For this sheet I ran optB88-vdW calculations in CP2K on 7 crystals that contain tellurium. The table gives the resulting band gap and effective hole mass.

```
crystal       structure  band gap (eV)  hole mass (mₑ)
SnPb3Te4          Pm-3m           0.35            0.06
Sc2TeSe2            R3m           0.49            0.43
Ge5Te2SeS2         I4mm           0.57            0.23
CaLuScTe2Se2       P2/m           0.59            0.28
Pb5Te2SeS2         I4mm           0.75            0.34
Sc2Ge2Te5            Cm           0.78            0.24
AlAgTe2           I-42d           1.01            0.26
```

I looked for a connection between the effective hole mass and the band gap but see none that is clear. The band gap ranges from 0.35 eV for SnPb3Te4 up to 1.01 eV for AlAgTe2.

Calculations of this kind do not show whether all of these crystals can be made, and some exist only on paper.